**Mean nearest-neighbour distance, formation energy and band gap of crystals of space group Fm-3m that contain fluorine**

The mean nearest-neighbour distance, formation energy and band gap shown for the following 8 crystals of space group Fm-3m that contain fluorine were obtained by calculation, with r2SCAN as the method and VASP as the code. Mean atomic masses are derived from the formulas and are not outputs of the calculations.

```
crystal,mean nearest-neighbour distance (Å),mean atomic mass (u),formation energy (eV/atom),band gap (eV)
Cs2PbClF6,2.4193,62.2,-2.1780,0.00
Rb2PbClF6,2.4017,52.8,-2.1128,0.00
Cs2GeF6,2.1212,50.3,-3.0218,7.27
SbF3,2.4262,44.7,-2.0754,4.07
K2PbClF6,2.3937,43.5,-2.0560,0.00
Rb2NaScF6,2.2483,35.3,-3.6093,7.76
Na2NiF6,1.9655,24.3,-2.3536,2.21
Na3ScF6,2.1991,22.8,-3.4200,6.63
```

The crystals Rb2PbClF6 and SbF3 have nearly the same formation energy (-2.1128 eV/atom and -2.0754 eV/atom), but clearly different values of the band gap: 0.00 eV and 4.07 eV. On the whole, the formation energy and the band gap move in opposite directions: a higher formation energy mostly goes with a smaller band gap. One exception is SbF3. Its formation energy of -2.0754 eV/atom is higher than the -2.1780 eV/atom of Cs2PbClF6, but its band gap, 4.07 eV, is larger than that of Cs2PbClF6, 0.00 eV. Taking only the 3 crystals that contain lead, the band gap averages 0.00 eV. The remaining crystals average 5.59 eV.